Below are PBEsol results for 12 point defects in crystals that contain germanium. The calculations were run in GPAW 26.7.0 and give the change in volume per atom and distance to the site's neighbours of each crystal.

| crystal | crystal structure | defect | change in volume (%) | mean distance to neighbours (Å) |
|---|---|---|---|---|
| GeSn3Te4 | Cm | 25% As, +1.2% biaxial strain in the (10-10) plane | −5.062 | 3.08 |
| Ca2Cd6SiGe | P4mm | 16.7% In | 0.827 | 2.96 |
| SiGeSn2 | Pmm2 | 6.25% As | −0.664 | 2.61 |
| Ti5Ge3 | P6_3/mcm | 10% V | −1.525 | 2.60 |
| Si5Ge9 | R3m | In-doped, cell of 42 atoms | 1.256 | 2.57 |
| SiGe3 | P3m1 | In-doped, cell of 32 atoms | 1.278 | 2.54 |
| Ge3C2S2 | P3 | Cl-doped, cell of 28 atoms | 1.937 | 2.54 |
| Co8Si7Ge | R3 | Fe-doped, cell of 32 atoms | 0.132 | 2.53 |
| Si3Ge3Sn2 | Cm | 12.5% Ga | −1.386 | 2.45 |
| Si7Ge | Cm | 14.3% Al | 3.081 | 2.45 |
| SiGe | Pmma | Al-doped, −1.2% biaxial strain in the (100) plane, cell of 32 atoms | 0.554 | 2.43 |
| Si13Ge3 | Cm | 7.69% P | −1.407 | 2.33 |

No clear trend links the distance to the site's neighbours to the change in volume per atom here. The distance to the site's neighbours of GeSn3Te4 with 25% As is the largest in this set, at 3.08 Å. At the other end, Si13Ge3 with 7.69% P has a distance to the site's neighbours of 2.33 Å.